### Table of maximum shift of a host atom and outward shift of the neighbours for point defects in crystals that contain aluminium

The table lists maximum shift of a host atom and outward shift of the neighbours for 14 point defects in crystals that contain aluminium. All values are calculated with GFN1-xTB in tblite 0.8.0.

| crystal | crystal structure | defect | max. shift of a host atom (Å) | mean outward shift of neighbours (Å) |
|---|---|---|---|---|
| Al4AsP3 | I-42m | P-on-As antisite, −0.5% biaxial strain in the (001) plane, cell of 40 atoms | 0.05 | -0.054 |
| Al3BAs2P2 | P3m1 | P-on-Al antisite (next to 4 As), cell of 32 atoms | 0.19 | 0.159 |
| Ga3AlAs4 | Amm2 | As-on-Ga antisite (site 1 of 2), cell of 32 atoms | 0.43 | 0.108 |
| Al3Ga2As5 | R3m | Al-on-Ga antisite (site 1 of 2), cell of 30 atoms | 0.07 | -0.065 |
| Al3GaAs2P2 | Pm | As-on-P antisite (next to 3 Al and 1 Ga), cell of 32 atoms | 0.05 | 0.051 |
| Al2In2As3P | R3m | As vacancy (next to 4 In), cell of 31 atoms | 0.71 | -0.587 |
| AlGa6As7 | R3m | Al-on-Ga antisite (site 1 of 6), cell of 42 atoms | 0.08 | -0.066 |
| AlGa2As3 | I-4m2 | As-on-Ga antisite, cell of 30 atoms | 0.37 | 0.145 |
| AlGa4As4P | Cm | Ga vacancy (site 4 of 4), cell of 29 atoms | 0.17 | -0.097 |
| Al5Ga2As5P2 | R3m | P-on-As antisite (site 4 of 5), cell of 42 atoms | 0.05 | -0.049 |
| AlAs | zinc blende | As-on-Al antisite, cell of 54 atoms | 0.24 | 0.240 |
| AlGaInP3 | Imm2 | P vacancy (next to 2 Al and 2 Ga), cell of 29 atoms | 0.65 | 0.084 |
| Al4Ga2As5P | Cm | As-on-Al antisite (site 4 of 4), cell of 36 atoms | 0.40 | 0.103 |
| AlP | zinc blende | P-on-Al antisite, cell of 54 atoms | 0.06 | 0.056 |

Maximum shift of a host atom shows no clear dependence on outward shift of the neighbours among these crystals.